Below are calculated values of the minimum direct gap, ionisation energy, mean nearest-neighbour distance and electron affinity for 8 single layers. The method throughout was SCAN, run in GPAW.

| crystal | minimum direct gap (eV) | ionisation energy (eV) | mean nearest-neighbour distance (Å) | electron affinity (eV) |
|---|---|---|---|---|
| GaS | 2.944 | 6.466 | 2.34 | 3.6 |
| ZnAl2Se4 | 1.793 | 4.929 | 2.39 | 3.3 |
| GaSe | 2.537 | 6.048 | 2.45 | 3.6 |
| GaTe | 2.195 | 5.474 | 2.55 | 3.7 |
| CuI | 2.514 | 4.967 | 2.57 | 2.5 |
| InSe | 2.007 | 6.201 | 2.64 | 4.3 |
| InCuTe2 | 0.946 | 4.804 | 2.78 | 3.9 |
| InTe | 1.917 | 5.623 | 2.80 | 3.8 |

The minimum direct gap is largest for GaS (2.944 eV) and smallest for InCuTe2 (0.946 eV). Taken across the table, the crystals with the higher ionisation energy mostly show the larger minimum direct gap too. Compare InSe and CuI. Although InSe has the higher ionisation energy (6.201 eV, with 4.967 eV for CuI), its minimum direct gap is smaller, at 2.007 eV against 2.514 eV. Taking only the 3 crystals that contain indium gives a mean minimum direct gap of 1.623 eV. The rest of the table gives 2.397 eV.